Crystals of space group P4/mmm: Young's modulus, elastic constant C11 and elastic constant C12

Using MACE at the MACE-MPA-0 level, we obtain the Young's modulus, elastic constant C11 and elastic constant C12 for 10 crystals of space group P4/mmm. The table below summarizes them.

| crystal | Young's modulus (GPa) | C11 (GPa) | C12 (GPa) |
|---|---|---|---|
| InPbS2 | 55.1 | 81.3 | 52.61 |
| AlTlNi2 | 110.2 | 187.2 | 64.85 |
| TiGa | 179.1 | 208.0 | 52.73 |
| Al2CuIr | 181.1 | 223.7 | 154.44 |
| Ba3Zr2TiO9 | 225.7 | 281.5 | 90.24 |
| La3Al2CoO9 | 250.8 | 286.8 | 122.26 |
| Sr2ScTaO6 | 222.0 | 318.4 | 80.98 |
| YSc2AlN4 | 300.4 | 332.5 | 59.63 |
| Fe4Co3Ni | 229.1 | 351.8 | 72.09 |
| TiCo6AgC2 | 232.9 | 363.1 | 112.80 |

For the Young's modulus, YSc2AlN4 marks the upper end of the table at 300.4 GPa, and InPbS2 marks the lower end at 55.1 GPa. On the whole, the elastic constant C11 grows with the Young's modulus, although the trend admits exceptions. Compare La3Al2CoO9 with Fe4Co3Ni. The Young's modulus of La3Al2CoO9 is higher (250.8 GPa against 229.1 GPa), while its elastic constant C11 is lower (286.8 GPa against 351.8 GPa).